## Films with (100) faces: minimum direct gap, electron affinity and ionisation energy

For 15 films with (100) faces, the table gives the minimum direct gap, electron affinity and ionisation energy as calculated in SIESTA at the PBE level. Before the calculations, each structure was relaxed using PBEsol.

| crystal | crystal structure | film | minimum direct gap (eV) | electron affinity (eV) | ionisation energy (eV) |
|---|---|---|---|---|---|
| Y2O3(100) | C2/m | 4.5 Å | 3.5 | 1.332 | 4.8 |
| Sc2InN3(100) | C2/m | 13.6 Å | 0.9 | 3.125 | 3.9 |
| HfSnO4(100) | Cmmm | 10.2 Å | 1.1 | 6.122 | 7.2 |
| Sc2O3(100) | C2/m | 10.8 Å | 3.5 | 2.307 | 5.7 |
| K2PtH4(100) | I4/mmm | 14.2 Å | 2.6 | 2.192 | 4.7 |
| Ga3SbAs2(100) | Imm2 | 4.1 Å | 1.6 | 3.509 | 4.9 |
| AlIn4As3P2(100) | C2 | 18.7 Å | 1.0 | 3.300 | 4.3 |
| ZrO2(100) | P4_2/nmc | 5.4 Å | 2.5 | 1.994 | 4.5 |
| ZrGeO4(100) | Cmmm | 13.1 Å | 1.0 | 6.502 | 7.5 |
| Si2Ge3Sn(100) | I-4m2 | 8.1 Å, H-capped | 1.0 | 3.377 | 4.3 |
| LaScO3(100) | Pnma | 8.6 Å | 3.8 | 1.773 | 5.5 |
| KLaHf2O6(100) | I-42m | 5.7 Å | 3.9 | 1.088 | 5.0 |
| NaMgF3(100) | Pnma | 8.2 Å | 5.9 | 1.895 | 7.8 |
| GeSnO4(100) | Pmn2_1 | 9.2 Å | 0.4 | 6.102 | 6.5 |
| ZnSiN2(100) | Pna2_1 | 10.5 Å | 2.2 | 3.316 | 5.5 |

Crystals with a larger minimum direct gap mostly have a smaller electron affinity. HfSnO4(100) and Sc2InN3(100) run counter to this tendency. The minimum direct gap of HfSnO4(100) (1.1 eV) exceeds that of Sc2InN3(100) (0.9 eV), whereas the electron affinity of HfSnO4(100) (6.122 eV) is larger than that of Sc2InN3(100) (3.125 eV).

ZrGeO4(100) has the largest electron affinity in the table, 6.502 eV, and KLaHf2O6(100) has the smallest electron affinity, 1.088 eV. For the 3 entries that contain germanium, the mean electron affinity comes to 5.327 eV. The other entries average 2.663 eV.